### Crystals that contain hafnium: density, formation energy and mean nearest-neighbour distance

I calculated the density, formation energy and mean nearest-neighbour distance for 14 crystals that contain hafnium with SevenNet-0, using SevenNet 0.13.0, and put the results in the table below. The mean atomic mass column comes straight from the formula, not from the calculations.

| crystal | structure | density (g/cm³) | formation energy (eV/atom) | mean nearest-neighbour distance (Å) | mean atomic mass (u) |
|---|---|---|---|---|---|
| HfIrSi2 | Pmn2_1 | 11.443 | -0.66 | 2.5870 | 107 |
| Hf2TiMoSi8 | P2 | 6.701 | -0.55 | 2.5747 | 60 |
| RbLaHf2O6 | Amm2 | 7.883 | -3.31 | 2.2060 | 68 |
| ZrHf3O8 | Cmmm | 9.486 | -3.46 | 2.1980 | 63 |
| Hf5N5O2 | C2/m | 11.743 | -2.15 | 2.1750 | 83 |
| Hf3GeO8 | Cmmm | 9.626 | -2.87 | 2.1589 | 61 |
| HfVN2 | Pmmm | 10.161 | -1.31 | 2.1485 | 64 |
| Hf2N2O | I4/mmm | 7.645 | -2.22 | 2.0268 | 80 |
| Zr2HfSiO8 | P-4m2 | 6.567 | -2.94 | 2.0055 | 43 |
| Hf2TiSnO8 | P2 | 7.543 | -2.96 | 1.9952 | 54 |
| HfSi5Ge2C4 | P3m1 | 4.977 | 0.06 | 1.9891 | 43 |
| Li8HfO6 | R-3 | 4.021 | -2.25 | 1.9576 | 22 |
| HfSiO4 | I-4m2 | 6.434 | -2.91 | 1.8461 | 45 |
| HfTiSi2O8 | I-4m2 | 5.398 | -3.00 | 1.7098 | 34 |

At the top end for mean nearest-neighbour distance is HfIrSi2 with 2.5870 Å. At the bottom is HfTiSi2O8 with 1.7098 Å. Crystals with a higher mean atomic mass mostly have a larger mean nearest-neighbour distance as well, though not in every case. Hf2N2O doesn't fit that tendency. Its mean atomic mass is higher than that of Hf2TiMoSi8 (80 u against 60 u), yet its mean nearest-neighbour distance is smaller (2.0268 Å against 2.5747 Å).